This table holds volume per atom and elastic constant C33 of 11 crystals that contain barium. None of it is measured. I calculated everything with MACE-MPA-0 in MACE.

\begin{tabular}{lrrr}
\hline
crystal & structure & volume per atom (Å³) & C33 (GPa) \\
\hline
Ba2Mg & I4/mcm & 50.4 & 11.5 \\
BaAl2SiPb & P3m1 & 27.7 & 52.6 \\
BaCaCd2O4 & P4/mmm & 16.5 & 124.1 \\
BaMgSe2 & R-3m & 28.4 & 83.4 \\
BaLi5 & P6/mmm & 28.7 & 19.5 \\
BaSrTiNbO6 & P4/nmm & 13.4 & 290.0 \\
Ba3Sc2O6 & I4/mmm & 17.3 & 158.2 \\
Ba6GeTeN2 & P-6m2 & 33.0 & 43.1 \\
Ba2TiPbO6 & P4/mmm & 14.8 & 225.0 \\
BaCaMg2O4 & P4/mmm & 14.6 & 134.2 \\
Ba2VSbO6 & P4/mmm & 14.0 & 178.9 \\
\hline
\end{tabular}

Crystals with a higher elastic constant C33 mostly have a smaller volume per atom. Compare BaMgSe2 and BaAl2SiPb. The elastic constant C33 of BaMgSe2 is higher (83.4 GPa against 52.6 GPa), but its volume per atom, 28.4 Å³, is larger than that of BaAl2SiPb, 27.7 Å³.

6 crystals contain oxygen. Their volume per atom averages 15.1 Å³, against 33.6 Å³ for the remaining ones. The volume per atom ranges from 13.4 Å³ for BaSrTiNbO6 to 50.4 Å³ for Ba2Mg.